## Table of Fermi velocity and density of states near the Fermi level for crystals of two elements

None of the values in this table are measured. The Fermi velocity and density of states near the Fermi level of these 9 crystals of two elements come from revTPSS calculations carried out in VASP. Before these calculations, the structures had been relaxed with PBE, which is not the method used for the values here. The mean atomic mass follows from the formula of each crystal and was not calculated.

| crystal | structure | mean atomic mass (u) | mean Fermi velocity (×10⁵ m/s) | DOS within 0.2 eV of the Fermi level (states/eV per atom) |
|---|---|---|---|---|
| MgO2 | fluorite | 19 | 3.9 | 1.103 |
| FeNi | C2/m | 57 | 3.2 | 0.817 |
| SnH | P4_2/mmc | 60 | 9.7 | 0.268 |
| Zn3Cd | Pmm2 | 77 | 11.1 | 0.267 |
| TmN | rock salt | 91 | 0.5 | 3.497 |
| TaPd3 | I4/mmm | 125 | 5.2 | 0.368 |
| TaGe | P6_3/mmc | 127 | 3.8 | 0.889 |
| PtSb | NiAs type | 158 | 7.5 | 0.476 |
| Pt3W | I4/mmm | 192 | 4.1 | 0.712 |

Of all the crystals listed, Zn3Cd has the highest Fermi velocity (11.1 ×10⁵ m/s) and TmN the lowest (0.5 ×10⁵ m/s). As a rule, the crystals with a higher Fermi velocity have a lower density of states near the Fermi level, though the rule is not strict. A counterexample is MgO2, which has a higher Fermi velocity than FeNi (3.9 ×10⁵ m/s against 3.2 ×10⁵ m/s) and still a density of states near the Fermi level that is higher (1.103 states/eV per atom against 0.817 states/eV per atom).